**Results for crystals of space group Fm-3m that contain scandium: density and volume per atom**

Below are calculated density and volume per atom for 9 crystals of space group Fm-3m that contain scandium. The values come from PBE calculations run in the unnamed plane-wave code. The mean atomic mass is not a result of the calculations. It follows from the formula.

| crystal | density (g/cm³) | volume per atom (Å³) | mean atomic mass (u) |
|---|---|---|---|
| ScInF6 | 3.24 | 17.55 | 34.22 |
| ScAl3 | 2.90 | 18.00 | 31.48 |
| Cs2ScRuC6N6 | 2.97 | 19.83 | 35.50 |
| Sc3Cr | 3.90 | 19.86 | 46.72 |
| Sc3As | 4.33 | 20.10 | 52.45 |
| Sc3Cu | 4.01 | 20.55 | 49.60 |
| Sc3Pd | 4.87 | 20.57 | 60.32 |
| Sc3Te | 4.78 | 22.78 | 65.62 |
| NaSc7 | 2.78 | 25.21 | 42.21 |

Across the table, mean atomic mass and density largely rise together. The trend does not hold for NaSc7 compared with ScInF6. With a mean atomic mass of 42.21 u against 34.22 u, NaSc7 still has the lower density, 2.78 g/cm³ against 3.24 g/cm³.

Volume per atom: 25.21 Å³ for NaSc7, 17.55 Å³ for ScInF6. This difference is large enough that NaSc7 is less dense even though its atoms are heavier. Sc3Pd marks the upper end of the density range with 4.87 g/cm³, and NaSc7 the lower end with 2.78 g/cm³.